The table below lists the minimum optical phonon frequency, density and maximum zone-centre phonon frequency without LO shift of 8 crystals of two elements, calculated with PET-OMAD-S in UPET 0.3.1.

```
crystal,min. optical phonon at Γ (cm⁻¹),density (g/cm³),"max. phonon at Γ, no LO shift (cm⁻¹)"
RbO2 (I4/mmm),144,3.4,1187.20
In2Au (CdI2 type),69,10.5,148.23
Sn4S5 (I4/m),68,5.0,212.41
BaGe (Cmcm),61,5.5,185.02
Zr2Ni (I4/mcm),99,7.6,227.63
Sc2Fe (I4/mcm),-85,4.5,255.08
Al2Ni (P-3m1),168,4.6,355.68
SiGe (wurtzite),69,3.9,400.20
```

In2Au shows the highest density in the table (10.5 g/cm³), while the lowest belongs to RbO2 (3.4 g/cm³). The density and the maximum zone-centre phonon frequency without LO shift tend to move in opposite directions: a higher density usually comes with a lower maximum zone-centre phonon frequency without LO shift. For Zr2Ni (density 7.6 g/cm³, maximum zone-centre phonon frequency without LO shift 227.63 cm⁻¹) and Sn4S5 (density 5.0 g/cm³, maximum zone-centre phonon frequency without LO shift 212.41 cm⁻¹), the tendency fails: the higher density belongs to Zr2Ni, yet its maximum zone-centre phonon frequency without LO shift is higher. When reading the phonon table, a negative frequency should be taken as an imaginary one. Its presence means that this form of the structure is not stable.